Calculated density, formation energy and mean nearest-neighbour distance for crystals that contain indium

This log entry collects the density, formation energy and mean nearest-neighbour distance of 11 crystals that contain indium, calculated at the PBE+D3(BJ) level in VASP 6.6.1.

| crystal | structure | density (g/cm³) | formation energy (eV/atom) | mean nearest-neighbour distance (Å) |
|---|---|---|---|---|
| AlIn2N3 | P-6m2 | 4.57 | 0.23 | 1.9948 |
| InAuAsCl | P3m1 | 6.01 | -0.12 | 2.6123 |
| InSb3Te6 | Pm | 6.64 | -0.16 | 2.9975 |
| InAuPCl | Pmn2_1 | 7.06 | -0.19 | 2.4093 |
| InHgSeS | P-6m2 | 6.49 | -0.24 | 2.7013 |
| GaInTe2 | R3m | 5.62 | -0.27 | 2.6972 |
| In4Te4SeS | C2/m | 6.46 | -0.30 | 2.8791 |
| GaIn5Te2Se4 | P3m1 | 5.56 | -0.39 | 2.6968 |
| In4TeSe2S | R3m | 5.39 | -0.43 | 2.6812 |
| AlIn2Pd3I2 | I-4m2 | 7.62 | -0.46 | 2.8215 |
| InB7N8 | Cmm2 | 3.19 | -0.75 | 1.4922 |

AlIn2N3 has the highest formation energy of the set, 0.23 eV/atom, while the lowest formation energy is that of InB7N8, -0.75 eV/atom. Plotted against each other, density and formation energy scatter without a clear trend in this set.